### Work function and density of states near the Fermi level for a set of films with (001) faces

The table lists the work function and density of states near the Fermi level of 9 films with (001) faces, all calculated with LDA in Quantum ESPRESSO 7.5. The geometries used here came from an earlier relaxation with PBE.

```
crystal	crystal structure	film	work function (eV)	DOS within 0.2 eV of the Fermi level (states/eV per atom)
Zr2HfN3(001)	I4/mmm	20.6 Å	2.525	0.351
Li2Ni3H5(001)	–	9 Å, Li at the surface	3.163	0.309
ZrSi(001)	Cmcm	9.4 Å	3.845	0.334
ZrC(001)	rock salt	7.1 Å	4.158	0.189
Mo(001)	bcc	9.5 Å	4.195	0.974
ScP(001)	–	11 Å, Sc at the surface	4.636	0.144
PtSi(001)	Pnma	12.0 Å	4.931	0.306
Te(001)	Pm-3m	12.8 Å	5.015	0.574
Cu2As(001)	P4/nmm	17.8 Å	5.048	0.414
```

No crystal in the table had a density of states near the Fermi level above that of Mo(001), which was 0.974 states/eV per atom, or below that of ScP(001), which was 0.144 states/eV per atom. Within this table, no clear connection was found between the density of states near the Fermi level of a crystal and its work function. Although Li2Ni3H5(001) and PtSi(001) were almost equal in density of states near the Fermi level (0.309 states/eV per atom and 0.306 states/eV per atom), their work function was not: 3.163 eV for Li2Ni3H5(001) and 4.931 eV for PtSi(001).